What follows are the calculated distance to the site's neighbours and change in volume per atom of 16 point defects in crystals that contain aluminium. The method was PBEsol, and the program was VASP.

| crystal | crystal structure | defect | mean distance to neighbours (Å) | change in volume (%) |
|---|---|---|---|---|
| Al2PN | R3m | C-doped, cell of 28 atoms | 1.94 | −4.55 |
| AlN | wurtzite | 25% Zn | 1.98 | 2.86 |
| AlRhO3 | P6_3/mmc | 16.7% N | 2.01 | 0.52 |
| InAlN2 | R3m | Pb-doped, cell of 28 atoms | 2.32 | 4.02 |
| Zr2AlC | P6_3/mmc | 25% B | 2.33 | 1.55 |
| AlCo | CsCl type | 12.5% Ni | 2.46 | 0.61 |
| AlGa3Sb2As2 | P-4m2 | 8.33% Zn | 2.46 | −0.37 |
| Al4Ga4AsP7 | P3m1 | 14.3% Ge | 2.49 | 1.62 |
| Al5Ni2 | I4/mmm | 4% Zn | 2.55 | −0.34 |
| Al2CdSe4 | I-4 | Mg-doped, cell of 35 atoms | 2.56 | 0.08 |
| AlNi | R-3m | Hg-doped, cell of 32 atoms | 2.67 | 1.68 |
| AlGaSbAs | P3m1 | Sn-doped, cell of 36 atoms | 2.73 | 1.37 |
| AlGaInSb3 | P3m1 | Mg-doped, cell of 24 atoms | 2.75 | 0.68 |
| Al4Cu | I4/mmm | 12.5% Ge | 2.79 | 1.51 |
| Na3AlP2 | Ibam | 12.5% Te | 2.81 | 5.00 |
| AlGaAu | I-4m2 | In-doped, +4.5% biaxial strain in the (001) plane, cell of 24 atoms | 2.94 | 1.28 |

The distance to the site's neighbours and the change in volume per atom do not follow each other in any obvious way.